12 point defects in crystals that contain arsenic with their density of states near the Fermi level and defect formation energy, calculated with r2SCAN in VASP 6.6.1.

```
crystal	crystal structure	defect	DOS within 0.4 eV of the Fermi level (states/eV per atom)	defect formation energy (eV)
Nb8As3P5	Cm	As interstitial, cell of 33 atoms	0.376	4.41
SrAg4SbAs	R3m	Ag-on-As antisite, cell of 28 atoms	0.213	1.42
Ga4Sb2AsP	Cm	Ga-on-Sb antisite (site 1 of 2), cell of 32 atoms	0.143	1.17
Ga3InSb2As2	Pmm2	Ga vacancy (site 1 of 2), cell of 31 atoms	0.275	2.68
LaRu2As2	I4/mmm	La-on-Ru antisite, cell of 25 atoms	0.468	1.95
CuAsS	Pnma	Cu interstitial, cell of 25 atoms	0.145	1.80
AlBSbAs	R3m	As vacancy, cell of 27 atoms	0.150	-0.28
TaNb3AsP3	Pmm2	Ta-on-Nb antisite (next to 2 As and 4 P), cell of 32 atoms	0.209	0.24
In7Sb2As5	Immm	Sb vacancy, cell of 27 atoms	0.390	0.10
Ga6InSb5As2	R3m	As interstitial, cell of 43 atoms	0.101	2.22
GaBAsP	P3m1	As-on-B antisite, cell of 36 atoms	0.070	0.86
ThSc3As4	Pm-3m	Sc vacancy, cell of 31 atoms	0.173	3.92
```

No clear link between defect formation energy and density of states near the Fermi level appears here. Of all entries, the As interstitial in Nb8As3P5 has the highest defect formation energy and the As vacancy in AlBSbAs the lowest defect formation energy, with 4.41 eV and -0.28 eV.

The defects are neutral, and their energies refer to atoms exchanged with the pure elements.